Given below are density and mean nearest-neighbour distance of 9 crystals that contain germanium, as calculated with vdW-DF-C09 using SIESTA. The mean atomic mass is given by the chemical formula alone and was not calculated.

```
crystal         structure  mean atomic mass (u)  density (g/cm³)  mean nearest-neighbour distance (Å)
TiGe4SnO12             C2                  36.1            4.528                                1.797
Si3Ge5                R3m                  55.9            4.159                                2.423
MgGeN2               P3m1                  31.2            4.211                                1.897
Si2Ge3SnN8             Pm                  36.1            4.787                                1.810
Ge5C3               P-43m                  49.9            5.624                                2.101
Si2Ge2SnPb             Cm                  87.9            5.465                                2.508
LiGaGe       half-Heusler                  49.8            4.567                                2.603
Ge2Sn2Pb3C3          P3m1                 104.0            7.660                                2.409
GeSnTe4             P-3m1                 117.0            6.564                                3.006
```

The mean nearest-neighbour distance ranges from 1.797 Å for TiGe4SnO12 to 3.006 Å for GeSnTe4. Where the mean atomic mass is higher, the mean nearest-neighbour distance is usually larger as well. Compare Ge2Sn2Pb3C3 (mean atomic mass 104.0 u, mean nearest-neighbour distance 2.409 Å) with LiGaGe (mean atomic mass 49.8 u, mean nearest-neighbour distance 2.603 Å). Ge2Sn2Pb3C3 has the higher mean atomic mass, yet the smaller mean nearest-neighbour distance. Calculations of this kind do not show whether all of these crystals can be made. Some exist only on paper.